Computed density and lattice parameter a for crystals of space group P4mm

We calculated the density and lattice parameter a of 8 crystals of space group P4mm with optB88-vdW, using VASP 6.6.1, and the results are given below. The mean atomic mass was not a calculated result but followed from the formula.

```
crystal	density (g/cm³)	a (Å)	mean atomic mass (u)
TaCuW2	16.25	3.242	153.0
TaW2Mo	16.24	3.203	161.1
W4PI	13.24	3.231	148.9
AgBiO2	9.27	4.089	87.2
WMoSi3Ge	8.47	3.268	72.8
PbTiO3	7.76	3.891	60.6
NaBiO2	7.02	4.139	66.0
As4PI	5.08	3.575	76.3
```

Crystals with a larger lattice parameter a mostly had a lower mean atomic mass. AgBiO2 and WMoSi3Ge went against this. AgBiO2 had the larger lattice parameter a, 4.089 Å against 3.268 Å, but its mean atomic mass, 87.2 u, was higher than the 72.8 u of WMoSi3Ge. Across the table, the 3 crystals that contain oxygen had a mean lattice parameter a of 4.040 Å, and the others one of 3.304 Å. With almost equal lattice parameter a (3.231 Å for W4PI, 3.268 Å for WMoSi3Ge), the two differed clearly in mean atomic mass, at 148.9 u and 72.8 u. The lattice parameter a ranged from 3.203 Å for TaW2Mo to 4.139 Å for NaBiO2.